**Calculated volume per atom and Fermi velocity of crystals of two elements**

Using rVV10 in the unnamed code, we calculate the volume per atom and Fermi velocity for each of 15 crystals of two elements. The table shows the values.

```json
[
  {"crystal": "NiO2 (fluorite)", "volume per atom (Å³)": 8.9, "mean Fermi velocity (×10⁵ m/s)": 2.5},
  {"crystal": "TaO2 (CdI2 type)", "volume per atom (Å³)": 12.8, "mean Fermi velocity (×10⁵ m/s)": 3.0},
  {"crystal": "AlCu (NiAs type)", "volume per atom (Å³)": 15.7, "mean Fermi velocity (×10⁵ m/s)": 9.8},
  {"crystal": "ThCo2 (P6/mmm)", "volume per atom (Å³)": 18.3, "mean Fermi velocity (×10⁵ m/s)": 1.3},
  {"crystal": "CuBi (NiAs type)", "volume per atom (Å³)": 22.5, "mean Fermi velocity (×10⁵ m/s)": 8.4},
  {"crystal": "ThAu2 (P6/mmm)", "volume per atom (Å³)": 23.6, "mean Fermi velocity (×10⁵ m/s)": 4.8},
  {"crystal": "FeBr2 (CdI2 type)", "volume per atom (Å³)": 25.0, "mean Fermi velocity (×10⁵ m/s)": 1.2},
  {"crystal": "CuCl2 (P4/mmm)", "volume per atom (Å³)": 25.1, "mean Fermi velocity (×10⁵ m/s)": 3.8},
  {"crystal": "RhTe2 (CdI2 type)", "volume per atom (Å³)": 25.5, "mean Fermi velocity (×10⁵ m/s)": 5.6},
  {"crystal": "MoTe2 (CdI2 type)", "volume per atom (Å³)": 26.6, "mean Fermi velocity (×10⁵ m/s)": 3.1},
  {"crystal": "CrTe2 (CdI2 type)", "volume per atom (Å³)": 26.7, "mean Fermi velocity (×10⁵ m/s)": 5.1},
  {"crystal": "ReTe2 (CdI2 type)", "volume per atom (Å³)": 26.7, "mean Fermi velocity (×10⁵ m/s)": 3.2},
  {"crystal": "WTe2 (CdI2 type)", "volume per atom (Å³)": 26.8, "mean Fermi velocity (×10⁵ m/s)": 3.5},
  {"crystal": "Bi3As (Cm)", "volume per atom (Å³)": 33.2, "mean Fermi velocity (×10⁵ m/s)": 7.1},
  {"crystal": "GeTe (zinc blende)", "volume per atom (Å³)": 38.8, "mean Fermi velocity (×10⁵ m/s)": 3.6}
]
```

- Of all entries, AlCu shows the highest Fermi velocity (9.8 ×10⁵ m/s) and FeBr2 the lowest Fermi velocity (1.2 ×10⁵ m/s).
- Sorting by Fermi velocity leaves the volume per atom without a clear pattern.
- Going down the group in the series CrTe2 5.1 ×10⁵ m/s, MoTe2 3.1 ×10⁵ m/s, WTe2 3.5 ×10⁵ m/s, the Fermi velocity changes direction along the way.